Calculated density of states near the Fermi level and defect formation energy of point defects in crystals that contain nickel

The table that follows gathers 11 point defects in crystals that contain nickel together with their density of states near the Fermi level and defect formation energy. The values are not measured but calculated, with LDA as implemented in VASP.

<table>
<tr><th>crystal</th><th>crystal structure</th><th>defect</th><th>DOS within 0.4 eV of the Fermi level (states/eV per atom)</th><th>defect formation energy (eV)</th></tr>
<tr><td>CoNiSi4</td><td>R-3m</td><td>Co-on-Ni antisite, cell of 24 atoms</td><td>0.22</td><td>-0.404</td></tr>
<tr><td>CoNi3Si8</td><td>P4/mmm</td><td>Ni vacancy (site 1 of 2), cell of 47 atoms</td><td>0.23</td><td>2.579</td></tr>
<tr><td>Co4NiSi10</td><td>R-3m</td><td>Ni interstitial, cell of 46 atoms</td><td>0.23</td><td>-0.192</td></tr>
<tr><td>NiPtSi2</td><td>P4mm</td><td>Ni-on-Pt antisite, cell of 32 atoms</td><td>0.26</td><td>0.210</td></tr>
<tr><td>NiPdSi</td><td>P-62m</td><td>Si-on-Ni antisite, cell of 27 atoms</td><td>0.27</td><td>2.559</td></tr>
<tr><td>LuNi2B2C</td><td>I4/mmm</td><td>C vacancy, cell of 29 atoms</td><td>0.39</td><td>0.913</td></tr>
<tr><td>La2NiSi3</td><td>P-6m2</td><td>La interstitial, cell of 25 atoms</td><td>0.60</td><td>3.149</td></tr>
<tr><td>LaNiSi</td><td>I4_1md</td><td>Ni interstitial, cell of 31 atoms</td><td>0.68</td><td>-0.098</td></tr>
<tr><td>Co2NiGe2</td><td>P3m1</td><td>B interstitial, cell of 31 atoms</td><td>0.79</td><td>0.270</td></tr>
<tr><td>CoNiCu</td><td>P3m1</td><td>Cu-on-Co antisite, cell of 27 atoms</td><td>1.07</td><td>0.061</td></tr>
<tr><td>FeNi3Pt4</td><td>P-4m2</td><td>Fe vacancy, cell of 31 atoms</td><td>1.37</td><td>1.465</td></tr>
</table>

I have looked for a pattern linking defect formation energy and density of states near the Fermi level in these data and found none that is clear. The density of states near the Fermi level ranges from 0.22 states/eV per atom for the Co-on-Ni antisite in CoNiSi4 to 1.37 states/eV per atom for the Fe vacancy in FeNi3Pt4.

For the defect energies, I take the pure elements as the source and sink of atoms and consider only neutral defects.